We calculate the ionisation energy, electron affinity and band gap of 9 films that contain nitrogen with PBEsol, using Quantum ESPRESSO 7.5, and collect the results in the table below. Before these calculations, the crystal structures are relaxed with PBE.

```
crystal         crystal structure                   film  ionisation energy (eV)  electron affinity (eV)  band gap (eV)
Sr2NF(11-20)                    –  8 Å, F at the surface                     2.4                   1.842           0.60
AlBN2(11-20)                  R3m                  4.3 Å                     4.8                   4.007           0.82
AlGaAsN(11-20)               P3m1                  7.2 Å                     5.1                   4.601           0.46
GaInN2(010)                Pmc2_1                 11.8 Å                     5.2                   4.700           0.48
Al2PN(11-20)                 P3m1                  7.0 Å                     5.3                   3.873           1.47
B2PN(11-20)                   R3m                  5.8 Å                     5.4                   4.275           1.12
Ge3N4(0001)                     –  8 Å, N at the surface                     6.0                   5.295           0.68
Si3N4(0001)                P6_3/m                  5.9 Å                     6.2                   3.953           2.25
BN(110)               zinc blende                  5.1 Å                     6.5                   4.059           2.46
```

Of all crystals listed, BN(110) shows the highest ionisation energy, at 6.5 eV, while Sr2NF(11-20) shows the lowest, at 2.4 eV. Crystals with a higher ionisation energy tend to have a larger band gap as well, although the trend is not strict. Compared with Sr2NF(11-20), AlGaAsN(11-20) has a higher ionisation energy (5.1 eV against 2.4 eV) but a smaller band gap (0.46 eV against 0.60 eV), contrary to the trend. The comparison of GaInN2(010) with AlBN2(11-20) yields another exception. Here GaInN2(010) shows the higher ionisation energy, 5.2 eV against 4.8 eV, and nonetheless its band gap is smaller, 0.48 eV against 0.82 eV.